## Defect formation energy and gap between filled and empty levels in a set of point defects in crystals that contain tin

Calculations with PBE in VASP 6.6.1 provide the defect formation energy and gap between filled and empty levels of 13 point defects in crystals that contain tin, which are given in the table below.

```
crystal        crystal structure                                                            defect  defect formation energy (eV)  gap between filled and empty levels (eV)
Hf4Si2GeSnO16              P-4m2                        Hf vacancy (site 1 of 3), cell of 23 atoms                        16.058                                       0.0
Zn2GeSnO6                     R3                                      Ge vacancy, cell of 39 atoms                         9.973                                       0.0
CdSnCl6                        –                               Sn vacancy, sheet, cell of 31 atoms                         8.490                                       0.0
Mg4Si3SnN8                    C2                 Mg-on-Si antisite (site 2 of 2), cell of 32 atoms                         4.916                                       0.0
Rb2SnF6                      P-3                                       F vacancy, cell of 26 atoms                         4.421                                       0.6
GeSnO4                      Cmmm               O vacancy (next to 1 Ge and 2 Sn), cell of 23 atoms                         3.531                                       1.3
Sn2SeS3                        –  S-on-Sn antisite (next to 4 S and 2 Se), sheet, cell of 36 atoms                         2.727                                       1.2
Si5Sn                       P2/m                                      Sn vacancy, cell of 23 atoms                         2.283                                       0.0
SnSe2                          –                        Se-on-Sn antisite, sheet, cell of 36 atoms                         2.044                                       0.8
ZrSi2Ge2SnN8                  Pm                 Zr-on-Si antisite (site 2 of 2), cell of 28 atoms                         0.164                                       1.7
Ge3Sn3N8                     P-6                               Ge-on-Sn antisite, cell of 28 atoms                        -0.814                                       0.6
SiGeSn2O8                   Cmm2                 Si-on-Sn antisite (site 2 of 2), cell of 24 atoms                        -1.808                                       1.0
HfSnO4                      Cmmm                               Hf-on-Sn antisite, cell of 24 atoms                        -5.568                                       2.4
```

In general, a larger gap between filled and empty levels goes together with a lower defect formation energy. The O vacancy in GeSnO4 and the Ge-on-Sn antisite in Ge3Sn3N8 form an exception: with gap between filled and empty levels values of 1.3 eV and 0.6 eV, the defect formation energy of the O vacancy in GeSnO4 (3.531 eV) is higher than that of the Ge-on-Sn antisite in Ge3Sn3N8 (-0.814 eV). The energies listed are for neutral defects, where atoms are exchanged with the pure elements.